Calculated band gap and formation energy for crystals of space group Fmm2 that contain arsenic

The table below gives the band gap and formation energy of 8 crystals of space group Fmm2 that contain arsenic, as calculated with PBEsol in Quantum ESPRESSO.

```
crystal        band gap (eV)  formation energy (eV/atom)
Al2Ga2AsP3               1.3                       -0.46
Al3InAs2P2               1.2                       -0.42
Al3InSb2As2              0.5                       -0.21
In8AsP7                  0.4                       -0.20
Al2GaInSb2As2            0.2                       -0.19
Ga2In2As3N               0.0                       -0.16
In8Sb7As                 0.0                       -0.09
In8AsN7                  0.0                        0.02
```

Of all crystals listed, In8AsN7 has the highest formation energy, at 0.02 eV/atom, and Al2Ga2AsP3 the lowest, at -0.46 eV/atom. The band gap and the formation energy broadly run in opposite directions: the crystals with a larger band gap mostly have a lower formation energy. The mean formation energy is -0.36 eV/atom among the 3 crystals that contain phosphorus and -0.13 eV/atom among the others.

Band gaps calculated with PBEsol are usually smaller than measured ones.